**Results for crystals of space group I4/mmm: volume per atom and density**

Calculations with PBEsol in the unnamed code give the volume per atom and density listed below for 15 crystals of space group I4/mmm. The column of mean atomic mass requires no calculation, as it is determined by the formula.

```
crystal  mean atomic mass (u)  volume per atom (Å³)  density (g/cm³)
Bi                     208.98                  29.9            11.62
Pb                     207.20                  30.1            11.42
Hf                     178.49                  23.4            12.64
Ba2Os                  154.96                  31.1             8.26
TlPd3                  130.91                  16.1            13.49
I                      126.90                  37.7             5.59
GaSb3                  108.75                  24.2             7.45
Rh                     102.91                  14.8            11.52
Mo                      95.95                  15.5            10.27
Nb                      92.91                  17.8             8.64
TaAl3                   65.47                  15.6             6.97
AlNi3                   50.77                  11.0             7.69
ScAl3                   31.48                  17.4             3.00
P                       30.97                  14.8             3.47
B                       10.81                   5.8             3.08
```

The highest density in the table belongs to TlPd3, at 13.49 g/cm³, and the lowest to ScAl3, at 3.00 g/cm³. As a general tendency, the density is higher where the mean atomic mass is higher. The tendency does not hold for every pair. For Ba2Os, the mean atomic mass is higher than for Rh (154.96 u and 102.91 u), but the density is lower (8.26 g/cm³ and 11.52 g/cm³). The heavier atoms of Ba2Os would by themselves raise its density. Its volume per atom, however, is 31.1 Å³, against 14.8 Å³ for Rh, and this is what makes Ba2Os the less dense of the two. Averaged over the 3 crystals that contain aluminium, the density is 5.89 g/cm³. For the remaining crystals the mean is 8.95 g/cm³.